## On the effective electron mass, effective hole mass, energy above the bulk and layer spacing of sheets that contain molybdenum

The following table holds the effective electron mass, effective hole mass, energy above the bulk and layer spacing of 7 sheets that contain molybdenum. Each value was obtained from an rVV10 calculation in the unnamed code.

```json
[
  {"crystal": "MoTe2", "form": "3 layers", "electron mass (mₑ)": 0.56, "hole mass (mₑ)": 1.61, "energy above the bulk (J/m²)": 0.47, "layer spacing (Å)": 7.1205},
  {"crystal": "CoMoTeO6", "form": "2 layers", "electron mass (mₑ)": 4.96, "hole mass (mₑ)": 8.37, "energy above the bulk (J/m²)": 0.59, "layer spacing (Å)": 8.8809},
  {"crystal": "MoTeS", "form": "3 layers", "electron mass (mₑ)": 0.75, "hole mass (mₑ)": 2.06, "energy above the bulk (J/m²)": 0.46, "layer spacing (Å)": 6.8687},
  {"crystal": "MoO3", "form": "2 layers", "electron mass (mₑ)": 0.67, "hole mass (mₑ)": 1.21, "energy above the bulk (J/m²)": 0.44, "layer spacing (Å)": 7.1043},
  {"crystal": "MoS2", "form": "2 layers", "electron mass (mₑ)": 0.48, "hole mass (mₑ)": 1.03, "energy above the bulk (J/m²)": 0.47, "layer spacing (Å)": 6.1973},
  {"crystal": "Mo2SeS3", "form": "2 layers", "electron mass (mₑ)": 0.53, "hole mass (mₑ)": 1.18, "energy above the bulk (J/m²)": 0.48, "layer spacing (Å)": 6.3276},
  {"crystal": "MoSe2", "form": "4 layers", "electron mass (mₑ)": 0.73, "hole mass (mₑ)": 0.95, "energy above the bulk (J/m²)": 0.48, "layer spacing (Å)": 6.5726}
]
```

The energy above the bulk and the effective electron mass show no clear relation in this table. The energy above the bulk ranges from 0.44 J/m² for MoO3 to 0.59 J/m² for CoMoTeO6.